The table lists the distance to the site's neighbours and change in volume per atom of 8 indium-doped crystals, all calculated with MACE-MPA-0 in MACE 0.3.16.

| crystal | crystal structure | defect | mean distance to neighbours (Å) | change in volume (%) |
|---|---|---|---|---|
| SiGe5C2 | P-42m | In-doped, cell of 32 atoms | 2.5621 | 1.087 |
| Th2SbN2 | I4/mmm | In-doped, −2% biaxial strain in the (001) plane, cell of 25 atoms | 3.8322 | -0.261 |
| Si3Ge11 | R3m | In-doped, cell of 42 atoms | 2.6082 | 1.532 |
| Y3TlC | Pm-3m | In-doped, cell of 40 atoms | 3.4640 | -0.050 |
| FeGe | P2_13 | In-doped, cell of 32 atoms | 2.7720 | 2.309 |
| Cs4Au7Sn2 | R-3m | In-doped, cell of 26 atoms | 2.7876 | 0.066 |
| GeSn | P3m1 | In-doped, cell of 24 atoms | 2.7800 | -0.139 |
| Si3SnO8 | Immm | In-doped, cell of 48 atoms | 2.0711 | 0.293 |

The change in volume per atom ranges from -0.261 % for In-doped Th2SbN2 to 2.309 % for In-doped FeGe. In general, the change in volume per atom is smaller where the distance to the site's neighbours is larger, though not in every case. Compare In-doped FeGe with In-doped Si3SnO8: a larger distance to the site's neighbours for In-doped FeGe (2.7720 Å against 2.0711 Å) comes with a larger change in volume per atom (2.309 % against 0.293 %).